Volume per atom, maximum zone-centre phonon frequency without LO shift and minimum optical phonon frequency of crystals of space group C2/m

Listed here are 15 crystals of space group C2/m together with their volume per atom, maximum zone-centre phonon frequency without LO shift and minimum optical phonon frequency, which were obtained from PET-OMAD-S calculations in UPET. No calculation is involved in the mean atomic mass, which follows from the composition given by the formula.

| crystal | mean atomic mass (u) | volume per atom (Å³) | max. phonon at Γ, no LO shift (cm⁻¹) | min. optical phonon at Γ (cm⁻¹) |
|---|---|---|---|---|
| W3Mo5 | 129 | 15.48 | 246.91 | 115.5 |
| LaSc4InN6 | 43 | 12.55 | 603.55 | 77.8 |
| Cu2AgSn2 | 94 | 17.54 | 190.92 | 31.4 |
| NaTlSb2Se4 | 98 | 26.48 | 179.73 | 46.8 |
| Cu6Pt | 82 | 11.95 | 242.36 | 76.7 |
| K2WO4 | 47 | 18.19 | 915.94 | 20.9 |
| BaSrPd4As4 | 95 | 20.09 | 198.20 | 12.6 |
| Hf3Ta2N5 | 97 | 10.98 | 584.79 | 70.8 |
| YSc2N3 | 37 | 12.19 | 642.35 | 145.0 |
| TiMo3N4 | 49 | 9.71 | 605.37 | 172.4 |
| AgAu6 | 184 | 16.89 | 143.56 | 57.6 |
| AlGaSbAs | 73 | 20.24 | 201.65 | -82.5 |
| InPt4Sb | 169 | 19.10 | 213.53 | 40.9 |
| Ru3Sb4 | 113 | 19.45 | 236.16 | 79.3 |
| Hf5Nb2N7 | 84 | 11.16 | 606.28 | 94.5 |

The smallest volume per atom is found for TiMo3N4 (9.71 Å³), the largest volume per atom for NaTlSb2Se4 (26.48 Å³). There is a general tendency for the minimum optical phonon frequency to be lower where the volume per atom is larger. This does not hold for W3Mo5 compared with Hf3Ta2N5. With a larger volume per atom, 15.48 Å³ versus 10.98 Å³, W3Mo5 nonetheless has a higher minimum optical phonon frequency, 115.5 cm⁻¹ versus 70.8 cm⁻¹. A mean volume per atom of 11.32 Å³ is found for the 5 entries that contain nitrogen, while the remaining entries give 18.54 Å³. In the table of phonon frequencies, imaginary modes are listed as negative values. Their presence shows that the structure, as given, is not stable.